## Point defects in crystals that contain zinc: change in volume per atom and distance to the site's neighbours

In this exercise we look at 10 point defects in crystals that contain zinc. For each one, the change in volume per atom and distance to the site's neighbours were calculated with SevenNet-l3i5+D3(BJ), using SevenNet.

| crystal | crystal structure | defect | change in volume (%) | mean distance to neighbours (Å) |
|---|---|---|---|---|
| Zn2CuAs2O8 | P-1 | P-doped, cell of 26 atoms | −2.3 | 1.56 |
| ZnSn7O8 | Pmm2 | 12.5% N | −0.9 | 2.21 |
| MgZnCdO3 | P3m1 | Li-doped, cell of 24 atoms | −0.4 | 2.03 |
| MgZn2CdO4 | P3m1 | 12.5% N | −0.1 | 2.06 |
| ZnCN2 | I-42d | Ga-doped, cell of 32 atoms | 0.2 | 1.76 |
| MgZn2CdS4 | Amm2 | In-doped, cell of 32 atoms | 1.0 | 2.50 |
| Zn4Be2Se3S3 | Cm | Cl-doped, cell of 36 atoms | 1.0 | 2.50 |
| ZnTe | zinc blende | 6.25% Cd | 1.3 | 2.80 |
| Zn2SeS | P-4m2 | Sb-doped, +3% biaxial strain in the (001) plane, cell of 32 atoms | 1.3 | 2.54 |
| HfZn2O4 | spinel | Y-doped, cell of 28 atoms | 2.0 | 2.13 |

Comparing the columns, crystals with a larger change in volume per atom mostly have a larger distance to the site's neighbours as well. A departure from this is found for Ga-doped ZnCN2 and ZnSn7O8 with 12.5% N. Although the change in volume per atom of Ga-doped ZnCN2 is larger (0.2 % versus −0.9 %), its distance to the site's neighbours is smaller (1.76 Å versus 2.21 Å). Likewise, compare Y-doped HfZn2O4 with In-doped MgZn2CdS4. Although Y-doped HfZn2O4 has the larger change in volume per atom of the two (2.0 % against 1.0 %), its distance to the site's neighbours is smaller (2.13 Å against 2.50 Å). Of all the crystals listed, Y-doped HfZn2O4 has the largest change in volume per atom, 2.0 %, while P-doped Zn2CuAs2O8 has the smallest, −2.3 %. If we pick out the 5 crystals that contain oxygen, their mean change in volume per atom is −0.3 %, compared with 1.0 % for the remaining ones.